Table of surface energy, band gap, ionisation energy and mean nearest-neighbour distance for films that contain indium

The table lists surface energy, band gap, ionisation energy and mean nearest-neighbour distance for 7 films that contain indium. All values were calculated at the PBEsol level with VASP 6.6.1.

| crystal | crystal structure | film | surface energy (J/m²) | band gap (eV) | ionisation energy (eV) | mean nearest-neighbour distance (Å) |
|---|---|---|---|---|---|---|
| InAgSe2(11-20) | P3m1 | 4.3 Å | 0.2 | 1.75 | 5.7 | 2.5181 |
| LiInSe2(010) | Pna2_1 | 4.2 Å | 0.4 | 2.28 | 6.2 | 2.4816 |
| AlGa2InSb4(11-20) | P3m1 | 6.6 Å | 0.5 | 0.46 | 5.0 | 2.6669 |
| In2SbP(11-20) | R3m | 6.5 Å | 0.5 | 0.27 | 4.9 | 2.6090 |
| GaInAsN(11-20) | P3m1 | 5.6 Å | 0.7 | 0.46 | 5.1 | 2.0732 |
| AlGa2InP4(010) | Cm | 9.8 Å | 0.7 | 1.51 | 5.4 | 2.3571 |
| LiInO2(11-20) | R-3m | 6.4 Å | 1.4 | 1.55 | 5.6 | 1.9927 |

In most cases, the larger the band gap, the higher the ionisation energy. Band gap ranges from 0.27 eV for In2SbP(11-20) to 2.28 eV for LiInSe2(010).